# Results for crystals of space group P-6m2: density and net spin moment per atom

The density and net spin moment per atom of 7 crystals of space group P-6m2 were computed with PBEsol. GPAW 26.7.0 was used for all runs, and the table shows the results.

```json
[
  {"crystal": "BaSrCo2O6", "density (g/cm³)": 5.925, "net moment per atom (μB)": 0.2},
  {"crystal": "MnAlIn2O6", "density (g/cm³)": 6.017, "net moment per atom (μB)": 0.4},
  {"crystal": "Cr2SbTe", "density (g/cm³)": 7.412, "net moment per atom (μB)": 1.5},
  {"crystal": "Ti4Ta2CrAlC4", "density (g/cm³)": 7.529, "net moment per atom (μB)": 0.2},
  {"crystal": "Mn2CoCuGe2", "density (g/cm³)": 8.578, "net moment per atom (μB)": 0.9},
  {"crystal": "Fe12SnPbBi2", "density (g/cm³)": 10.234, "net moment per atom (μB)": 1.8},
  {"crystal": "Hf6VSiC4", "density (g/cm³)": 11.451, "net moment per atom (μB)": 0.1}
]
```

The density is highest for Hf6VSiC4 (11.451 g/cm³) and lowest for BaSrCo2O6 (5.925 g/cm³). Across these crystals, the density says little about the net spin moment per atom. Cr2SbTe and Ti4Ta2CrAlC4 have nearly the same density, 7.412 g/cm³ and 7.529 g/cm³. Their net spin moments per atom differ clearly, with 1.5 μB against 0.2 μB.